Using UPET with PET-OMAD-S, I obtained the transverse speeds of sound of 13 crystals that contain germanium, listed in the table below. The column with the mean atomic mass is determined by the formula of each crystal rather than by the calculations.

| crystal | structure | mean atomic mass (u) | transverse speed of sound (km/s) |
|---|---|---|---|
| GeC | zinc blende | 42.3 | 4.893 |
| Si4GeSnPbC5 | Cm | 47.6 | 3.701 |
| Ti2SiGe | C2/m | 49.1 | 2.610 |
| V2SiGe | Pmmm | 50.6 | 3.415 |
| Cu3AgGe2S6 | P1 | 53.0 | 2.285 |
| Ge11C3 | Cm | 59.6 | 3.179 |
| TiNbGe2 | Cmmm | 71.5 | 2.459 |
| Pd2SiGe | Pmc2_1 | 78.4 | 2.482 |
| VGe2Sb | R3m | 79.5 | 1.908 |
| BaGe2Sn | Cmcm | 100.3 | 1.727 |
| Ge3Sn2Te4Se | Cm | 104.5 | 1.861 |
| PdPt3Si2Ge2 | Pm | 111.6 | 2.224 |
| Pd8Ge4SnPb3 | Cm | 117.6 | 1.754 |

The transverse speed of sound ranges from 1.727 km/s for BaGe2Sn to 4.893 km/s for GeC. Crystals with a higher transverse speed of sound tend to have a lower mean atomic mass, although the trend is not without exceptions. For Pd2SiGe and Cu3AgGe2S6, the trend is reversed: Pd2SiGe has the higher transverse speed of sound of the two (2.482 km/s and 2.285 km/s), but the mean atomic mass of Pd2SiGe (78.4 u) is higher than that of Cu3AgGe2S6 (53.0 u). The 3 crystals that contain carbon have a mean transverse speed of sound of 3.924 km/s, compared with 2.272 km/s for the others. Whether all of these crystals can be prepared is not something these calculations show. Several exist only as hypothetical structures.